### Crystals of space group Pnma: calculated extinction coefficient at 589 nm, extinction coefficient at 193 nm and density

The table below lists the extinction coefficient at 589 nm, extinction coefficient at 193 nm and density of 6 crystals of space group Pnma, calculated with PBEsol in GPAW. The mean atomic mass in the table is not a calculated result but follows directly from the chemical formula.

```
crystal,extinction coefficient at 589 nm,extinction coefficient at 193 nm,density (g/cm³),mean atomic mass (u)
IrSi,1.07,2.2,13.017,110.15
LuYO3,0.00,1.1,7.803,62.37
NiGe,3.49,2.5,8.308,65.66
IrGe,2.15,2.5,14.260,132.43
AlInTe2,2.85,2.3,5.483,99.25
LaLuO3,0.00,1.0,8.335,72.38
```

On the whole, the extinction coefficient at 193 nm tends to rise with the extinction coefficient at 589 nm. The tendency does not hold for AlInTe2 and IrGe. The extinction coefficient at 589 nm is 2.85 for AlInTe2 and 2.15 for IrGe, while the extinction coefficient at 193 nm is 2.3 and 2.5 respectively, so the extinction coefficient at 193 nm of AlInTe2 is lower.